For 9 crystals that contain selenium, the density and transverse speed of sound were calculated with r2SCAN using GPAW, and the results are collected in the following table.

```
crystal	structure	density (g/cm³)	transverse speed of sound (km/s)
Cs4SeS	R-3m	3.7	1.2
NbAg3Te3Se	R3m	5.7	1.4
Cd2TeSe	Pmn2_1	5.6	1.6
PtSe	rock salt	12.6	1.7
ZnCd2Se3	P3m1	5.5	1.8
NbCu3Te3Se	R3m	6.0	2.0
Pb4SeS3	Pmmm	7.6	2.0
Zn3HgSeS3	P3m1	5.5	2.2
Zn4SeS3	P-43m	4.5	2.8
```

In this table, the transverse speed of sound and the density show no clear relation to each other. The values of transverse speed of sound span the interval between Cs4SeS, at 1.2 km/s, and Zn4SeS3, at 2.8 km/s. The mean transverse speed of sound is 2.3 km/s among the 3 crystals that contain zinc and 1.6 km/s among those that do not.